Point defects in crystals that contain sulfur compared by distance to the site's neighbours and change in volume per atom

This table brings together 9 point defects in crystals that contain sulfur and their distance to the site's neighbours and change in volume per atom. The numbers come from r2SCAN+SOC calculations run in the unnamed code.

```
crystal  crystal structure                      defect  mean distance to neighbours (Å)  change in volume (%)
ZnAlPS                 R3m   B-doped, cell of 64 atoms                           2.0341                  -1.3
NbCu3S4              P-43m  Ti-doped, cell of 32 atoms                           2.2700                  -0.2
CuInS2               I-42d                      10% Pt                           2.3874                   0.6
PtS               P4_2/mmc  Al-doped, cell of 32 atoms                           2.4154                   0.0
ZnS            zinc blende  Se-doped, cell of 32 atoms                           2.4264                   0.9
CuSbS2                Pnma  Ge-doped, cell of 32 atoms                           2.5121                   0.1
AuPS4                  I-4  Hg-doped, cell of 24 atoms                           2.5463                   3.3
CdS            zinc blende  Lu-doped, cell of 32 atoms                           2.5541                   1.8
HgS            zinc blende                     3.7% Cl                           2.9083                   1.2
```

On the whole, crystals with a larger change in volume per atom also have a larger distance to the site's neighbours, though not every pair follows this. Not all crystals follow this pattern. The change in volume per atom is larger for Hg-doped AuPS4 (3.3 %) than for HgS with 3.7% Cl (1.2 %), whereas the distance to the site's neighbours of Hg-doped AuPS4 (2.5463 Å) is smaller than that of HgS with 3.7% Cl (2.9083 Å). The change in volume per atom ranges from -1.3 % for B-doped ZnAlPS up to 3.3 % for Hg-doped AuPS4.